Results for crystals that contain tantalum: formation energy and mean nearest-neighbour distance

Calculations with revPBE in GPAW 26.7.0 give the formation energy and mean nearest-neighbour distance of 14 crystals that contain tantalum, collected in the table. The mean atomic mass requires no calculation, as the formula determines it.

| crystal | formation energy (eV/atom) | mean atomic mass (u) | mean nearest-neighbour distance (Å) |
|---|---|---|---|
| Li2TaPO6 (R3) | -2.092 | 32.2 | 1.824 |
| LiTaO3 (R3c) | -2.544 | 47.2 | 1.973 |
| LiTaO3 (R-3) | -2.521 | 47.2 | 1.988 |
| TiTa2VC2 (P3m1) | -0.563 | 80.8 | 2.145 |
| TiTaCu2 (Heusler) | 0.091 | 89.0 | 2.699 |
| TaC (P6_3/mmc) | -0.480 | 96.5 | 2.150 |
| Ta2VWC2 (P3m1) | -0.471 | 103.5 | 2.141 |
| TiTaRu2 (Heusler) | -0.524 | 107.7 | 2.721 |
| TaNb3 (Pm-3n) | 0.055 | 114.9 | 2.737 |
| Ta8C5 (R-3m) | -0.602 | 116.0 | 2.198 |
| TaMo3 (Pm-3n) | 0.068 | 117.2 | 2.639 |
| TaCu (NiAs type) | 0.608 | 122.2 | 2.491 |
| TaCu (R-3m) | 0.257 | 122.2 | 2.815 |
| Ta2Nb (P-3m1) | -0.005 | 151.6 | 2.861 |

The largest mean nearest-neighbour distance belongs to Ta2Nb (2.861 Å), the smallest to Li2TaPO6 (1.824 Å). Crystals with a higher mean atomic mass tend to have a larger mean nearest-neighbour distance as well. The trend does not hold for TaCu (NiAs type) and TaNb3. Although the mean atomic mass of TaCu (NiAs type) is higher (122.2 u versus 114.9 u), its mean nearest-neighbour distance, 2.491 Å, is smaller than that of TaNb3, 2.737 Å. With similar mean atomic masses of 116.0 u and 117.2 u, Ta8C5 and TaMo3 still differ markedly in mean nearest-neighbour distance: 2.198 Å against 2.639 Å.